The table below lists the surface energy, work function and mean nearest-neighbour distance of 10 films with (001) faces that contain arsenic, calculated with PBEsol in VASP.

| crystal | crystal structure | film | surface energy (J/m²) | work function (eV) | mean nearest-neighbour distance (Å) |
|---|---|---|---|---|---|
| BaNi2As2(001) | C2/m | 11.7 Å | 0.756 | 4.23 | 2.48 |
| NiAs2(001) | Pnnm | 7.1 Å | 1.242 | 4.90 | 2.27 |
| SnAs(001) | rock salt | 17.2 Å | 0.454 | 4.37 | 2.80 |
| LuNi4As2(001) | P4_2/mnm | 3.7 Å | 1.685 | 4.46 | 2.34 |
| InAs(001) | rock salt | 11.3 Å | 0.391 | 4.55 | 2.77 |
| Ga2AsP(001) | C2/m | 20.0 Å | 0.956 | 4.52 | 2.37 |
| IrAs2(001) | P2_1/c | 5.7 Å | 1.269 | 4.80 | 2.37 |
| LiCoAs(001) | P4/nmm | 12.1 Å | 0.431 | 2.93 | 2.43 |
| AlAs(001) | rock salt | 13.1 Å | 0.539 | 4.76 | 2.58 |
| Co2SbAsSe2(001) | P2_1 | 5.8 Å | 0.877 | 4.53 | 2.30 |

As a rule, though with some exceptions, the surface energy is lower for crystals whose mean nearest-neighbour distance is larger. The tendency does not hold for IrAs2(001) and Co2SbAsSe2(001): IrAs2(001) has the larger mean nearest-neighbour distance of the two, 2.37 Å against 2.30 Å, but its surface energy, 1.269 J/m², is higher than that of Co2SbAsSe2(001), 0.877 J/m².

The comparison of LuNi4As2(001) with NiAs2(001) also runs against the tendency. With a mean nearest-neighbour distance of 2.34 Å, compared with 2.27 Å for NiAs2(001), LuNi4As2(001) has the larger mean nearest-neighbour distance of the two, but its surface energy is higher: 1.685 J/m² against 1.242 J/m². Among these crystals, SnAs(001) shows the largest mean nearest-neighbour distance (2.80 Å), while NiAs2(001) shows the smallest (2.27 Å).